### Computed density and minimum direct gap for crystals of space group P3m1

We calculated the density and minimum direct gap of 13 crystals of space group P3m1 with AM05, using VASP 6.6.1, and list them in the following table. The mean atomic mass is taken from the formulas. It is not an output of the calculations.

| crystal | density (g/cm³) | mean atomic mass (u) | minimum direct gap (eV) |
|---|---|---|---|
| ScAlBN3 | 3.410 | 20.79 | 2.7 |
| MgZnSe2 | 4.196 | 61.91 | 1.6 |
| YAlBN3 | 4.206 | 28.12 | 2.2 |
| Si3Ge5 | 4.245 | 55.93 | 0.4 |
| AlInAsP | 4.249 | 61.92 | 1.2 |
| AlGaBN3 | 4.480 | 24.92 | 3.4 |
| BaZnSe2 | 4.485 | 90.16 | 1.1 |
| Cd6SeS5 | 4.928 | 76.14 | 0.8 |
| In3AsP2 | 5.037 | 80.22 | 0.2 |
| Cd3Se2S | 5.338 | 87.87 | 0.6 |
| AgSbSe2 | 5.479 | 96.89 | 0.5 |
| GeC | 5.808 | 42.32 | 3.0 |
| SnC | 6.759 | 65.36 | 0.9 |

The minimum direct gap is largest for AlGaBN3, at 3.4 eV, and smallest for In3AsP2, at 0.2 eV. A higher mean atomic mass mostly goes with a smaller minimum direct gap, though not in every case. Compared with Si3Ge5, BaZnSe2 has a higher mean atomic mass (90.16 u versus 55.93 u) and yet a larger minimum direct gap (1.1 eV versus 0.4 eV). The mean minimum direct gap is 2.8 eV among the 3 crystals that contain boron and 1.0 eV among the rest.